The density of states near the Fermi level, mean nearest-neighbour distance and lattice parameter c of 7 crystals of space group P6_322 that contain nitrogen in this table come from r2SCAN calculations in the unnamed code. Unlike the other columns, mean atomic mass needs no calculation beyond the formula.

```
crystal  DOS within 0.2 eV of the Fermi level (states/eV per atom)  mean atomic mass (u)  mean nearest-neighbour distance (Å)  c (Å)
Mg3N                                                         0.391                 21.73                                 2.17   5.12
Zr3N                                                         0.525                 71.92                                 2.27   5.27
Mo3N                                                         0.643                 75.46                                 2.08   4.75
V3N                                                          1.101                 41.71                                 1.96   4.55
Ni3N                                                         0.527                 47.52                                 1.86   4.24
W3N                                                          0.481                141.38                                 2.09   4.73
Ti3N                                                         0.472                 39.40                                 2.07   4.83
```

Mean nearest-neighbour distance ranges from 1.86 Å for Ni3N to 2.27 Å for Zr3N. A larger mean nearest-neighbour distance is mostly found in crystals whose lattice parameter c is larger. Compare Ti3N and W3N: the lattice parameter c is larger for Ti3N (4.83 Å, against 4.73 Å), but the mean nearest-neighbour distance is smaller (2.07 Å, against 2.09 Å).